Below are densities of states near the Fermi level of 8 crystals that contain tin, calculated with r2SCAN using VASP 6.6.1. The structures used here had earlier been relaxed with PBEsol. Unlike the other columns, the mean atomic mass needs no calculation beyond the formula.

| crystal | structure | mean atomic mass (u) | DOS within 0.2 eV of the Fermi level (states/eV per atom) |
|---|---|---|---|
| Si3Sn2C | Imm2 | 56 | 0.11 |
| Si2Sn | antifluorite | 58 | 0.54 |
| SnC | R3m | 65 | 0.07 |
| NbNi4Sn | F-43m | 74 | 0.54 |
| Zr2Ge2SnC | I-4m2 | 76 | 0.39 |
| Cu3Sn | Pmmn | 77 | 0.25 |
| Ge2SnPb | Pmm2 | 118 | 0.44 |
| NiAuPdSn | P3m1 | 120 | 0.46 |

For the 3 entries that contain carbon, the mean density of states near the Fermi level comes to 0.19 states/eV per atom, while the rest come to 0.45 states/eV per atom. Across these crystals, knowing the mean atomic mass says little about the density of states near the Fermi level.